Calculations with rSCAN, performed in GPAW, provide the minimum direct gaps of 9 crystals of space group P-3m1, which are shown in the table. All structures had first been relaxed using r2SCAN, and these calculations start from the relaxed geometries. The mean atomic mass is not a result of the calculations. It follows directly from the chemical formula.

| crystal | mean atomic mass (u) | minimum direct gap (eV) |
|---|---|---|
| Li2SnN2 | 32.1 | 2.746 |
| Li2TiN2 | 18.0 | 1.752 |
| YAl5N6 | 25.7 | 1.570 |
| Si2Ge | 42.9 | 1.321 |
| YGa5N6 | 43.5 | 1.302 |
| Pb3Te2Se | 159.3 | 0.892 |
| YIn5N6 | 62.3 | 0.831 |
| Pb3Se2S | 135.3 | 0.607 |
| Ge3Te2Se | 92.0 | 0.246 |

The minimum direct gap and the mean atomic mass tend to move in opposite directions: most crystals with a larger minimum direct gap have a lower mean atomic mass. Not every pair follows this rule. With 0.892 eV against 0.246 eV, Pb3Te2Se has a larger minimum direct gap than Ge3Te2Se, but its mean atomic mass is higher: 159.3 u compared with 92.0 u.

The minimum direct gap decreases steadily along the series YAl5N6 1.570 eV, YGa5N6 1.302 eV, YIn5N6 0.831 eV, in which one element is replaced by the next one down its group. Grouping the table shows a difference in minimum direct gap: a mean of 0.582 eV for the 3 crystals that contain selenium, and 1.587 eV for the rest. The values of minimum direct gap span the interval between Ge3Te2Se, at 0.246 eV, and Li2SnN2, at 2.746 eV.